We calculated the densities of states near the Fermi level of 9 crystals that contain phosphorus with LDA in GPAW, and the results are listed below. Before these calculations, all structures were relaxed with PBEsol. The mean atomic mass is included for reference and follows from the formula alone.

| crystal | mean atomic mass (u) | DOS within 0.2 eV of the Fermi level (states/eV per atom) |
|---|---|---|
| Ga3AsPN (P3m1) | 54.8 | 0.09 |
| Ga3SbPN (Cm) | 62.7 | 0.12 |
| CrAsP (C2/m) | 52.6 | 0.28 |
| Ni3Si5P (P3m1) | 38.6 | 0.31 |
| Ag6AsP (P4/mmm) | 94.1 | 0.33 |
| BaFe2P2 (I4/mmm) | 62.2 | 0.50 |
| BaIr2P2 (I4/mmm) | 116.7 | 0.52 |
| Ca2P (R-3m) | 37.0 | 0.63 |
| TaVBe2P2 (P-6m2) | 52.0 | 0.81 |

In this table, the density of states near the Fermi level and the mean atomic mass show no clear relation to each other. No crystal here goes above the density of states near the Fermi level of TaVBe2P2, which is 0.81 states/eV per atom, or below that of Ga3AsPN, which is 0.09 states/eV per atom. Taking the 3 crystals that contain arsenic on their own, their density of states near the Fermi level averages 0.23 states/eV per atom. For the remaining crystals the mean is 0.48 states/eV per atom.

A calculation of this kind cannot tell us whether a crystal can be made, and some of the crystals listed here exist only on paper.